The following table gives the band gap, density and volume per atom of 11 crystals of space group R-3, as calculated in VASP with rev-vdW-DF2. The mean atomic mass column follows from the chemical formula and does not depend on the calculations.

| crystal | band gap (eV) | density (g/cm³) | volume per atom (Å³) | mean atomic mass (u) |
|---|---|---|---|---|
| MgTiO3 | 3.5 | 3.862 | 10.3 | 24.03 |
| CrBr3 | 1.3 | 4.609 | 26.3 | 72.93 |
| CrSiS3 | 0.6 | 3.154 | 18.6 | 35.25 |
| ZnSnO3 | 1.4 | 6.603 | 11.7 | 46.42 |
| CrSiTe3 | 0.4 | 5.621 | 27.3 | 92.58 |
| CrSiSe3 | 0.7 | 4.834 | 21.8 | 63.40 |
| AlBr3 | 3.7 | 4.104 | 27.0 | 66.67 |
| Cu2ReBr6 | 0.2 | 5.757 | 25.4 | 88.08 |
| CoSnO3 | 0.0 | 6.545 | 11.4 | 45.13 |
| Na2ReI6 | 0.5 | 5.136 | 35.7 | 110.40 |
| Ni5AuSn6 | 0.0 | 9.178 | 18.1 | 100.22 |

The volume per atom ranges from 10.3 Å³ for MgTiO3 to 35.7 Å³ for Na2ReI6. In most cases, a larger volume per atom goes together with a higher mean atomic mass. Comparing AlBr3 with Ni5AuSn6 shows an exception. The volume per atom of AlBr3 is larger (27.0 Å³ against 18.1 Å³), while its mean atomic mass is lower (66.67 u against 100.22 u).